Crystals of space group Pa-3, calculated elastic constant C12, band gap and elastic constant C44

This table holds calculated elastic constant C12, band gap and elastic constant C44 for 6 crystals of space group Pa-3. The method is LDA, and the program is CP2K 2026.2.

| crystal | C12 (GPa) | band gap (eV) | C44 (GPa) |
|---|---|---|---|
| NiTe2 | 66.5 | 0.00 | 38.75 |
| HgSe2 | 59.3 | 0.00 | 16.63 |
| AlAs | 44.8 | 0.41 | 47.03 |
| CdSe2 | 50.7 | 0.49 | 24.06 |
| ZnSe2 | 59.6 | 0.60 | 41.95 |
| SnO2 | 140.6 | 0.95 | 121.82 |

As band gap rises, elastic constant C44 mostly rises too. Compare CdSe2 with NiTe2. With 0.49 eV, CdSe2 has the larger band gap (against 0.00 eV), yet its elastic constant C44 of 24.06 GPa is lower than the 38.75 GPa of NiTe2.